Overview of the calculated ionisation energy, band gap and electron affinity of sheets that contain tellurium

Calculations with PBE, carried out in GPAW 26.7.0, provided the ionisation energy, band gap and electron affinity of the 11 sheets that contain tellurium given in the table. The structures used here were obtained from a previous relaxation with rev-vdW-DF2.

| crystal | form | ionisation energy (eV) | band gap (eV) | electron affinity (eV) |
|---|---|---|---|---|
| GeBi2Te4 | parallel, Te over a deeper Te | 4.632 | 0.696 | 3.9 |
| WTe2 | 4 layers | 4.433 | 0.919 | 3.5 |
| GeSnSb4Te8 | 2 layers | 4.378 | 0.402 | 4.0 |
| VTe2 | single layer | 5.016 | 0.242 | 4.8 |
| Sb4Te3Se3 | single layer | 4.947 | 0.652 | 4.3 |
| GaTe | 3 layers | 4.746 | 0.686 | 4.1 |
| CdPTe3 | single layer | 4.964 | 0.734 | 4.2 |
| PbSb2Te4 | parallel, Te over Te | 4.923 | 0.618 | 4.3 |
| SnBiSbTe4 | 2 layers | 4.771 | 0.428 | 4.3 |
| SnSb2Te4 | parallel, Te over Sb | 4.685 | 0.430 | 4.3 |
| WMoTe4 | single layer | 4.772 | 1.109 | 3.7 |

The electron affinities and band gaps in the table are broadly anticorrelated: crystals with a larger electron affinity mostly show a smaller band gap. Counter to this tendency, the band gap of Sb4Te3Se3 (0.652 eV) is larger than that of GeSnSb4Te8 (0.402 eV), even though the electron affinity of Sb4Te3Se3 is larger (4.3 eV vs 4.0 eV). The 3 crystals that contain tin have a mean band gap of 0.420 eV, whereas the mean for the remaining crystals is 0.707 eV.